**Table of transverse speed of sound and Grüneisen parameter for crystals of space group Cm that contain phosphorus**

I calculated the transverse speed of sound and Grüneisen parameter of 9 crystals of space group Cm that contain phosphorus with PET-OMAD-S in UPET, and the table below lists the results.

```
crystal	transverse speed of sound (km/s)	Grüneisen parameter at 300 K
In3SbAsP	2.107	0.6
Al2GaSb2P	2.700	0.5
Ga3SbAsP	2.701	0.7
Al2GaAs2P	3.137	0.5
NbAsP	3.515	1.2
Al2GaPN2	4.559	0.7
B4P3N	6.853	0.9
B2PN	7.470	1.0
B4PN3	8.363	1.0
```

- The transverse speed of sound of B4PN3, 8.363 km/s, is the highest transverse speed of sound here, while that of In3SbAsP, 2.107 km/s, is the lowest transverse speed of sound.
- Where the Grüneisen parameter is larger, the transverse speed of sound is usually higher too. The rule is not strict.
- One exception is NbAsP: its Grüneisen parameter is larger than that of B4P3N (1.2 against 0.9), yet its transverse speed of sound is lower (3.515 km/s against 6.853 km/s).
- Mean transverse speed of sound: 7.562 km/s over the 3 crystals that contain boron, 3.120 km/s over all others.

Whether every crystal here can be made is not something these calculations show. Some are only on paper.